**The elastic constant C33 and minimum optical phonon frequency of crystals of space group P3m1 that contain nitrogen**

Calculations with PET-OMat-S in UPET 0.3.1 give the elastic constant C33 and minimum optical phonon frequency for each of the 7 crystals of space group P3m1 that contain nitrogen in the table.

| crystal | C33 (GPa) | min. optical phonon at Γ (cm⁻¹) |
|---|---|---|
| ZrNb2MoN4 | 568 | 111.16 |
| Hf2VCN2 | 430 | 95.26 |
| ZrVN2 | 381 | 91.08 |
| Nb4V2C3N3 | 432 | 66.49 |
| HfTa2CrN4 | 333 | 50.32 |
| Al3In3PN5 | 241 | 47.32 |
| Al2Ga2SbN3 | 174 | 42.60 |

Crystals with a higher elastic constant C33 tend to have a higher minimum optical phonon frequency as well, though not without exception. Not every pair follows the tendency. Nb4V2C3N3 has the higher elastic constant C33 (432 GPa, compared with 430 GPa for Hf2VCN2), yet its minimum optical phonon frequency is lower (66.49 cm⁻¹, compared with 95.26 cm⁻¹).

Of the crystals in the table, ZrNb2MoN4 has the highest minimum optical phonon frequency (111.16 cm⁻¹) and Al2Ga2SbN3 has the lowest minimum optical phonon frequency (42.60 cm⁻¹). Hf2VCN2 and Nb4V2C3N3 have nearly the same elastic constant C33 (430 GPa and 432 GPa), but clearly different values of minimum optical phonon frequency: 95.26 cm⁻¹ and 66.49 cm⁻¹.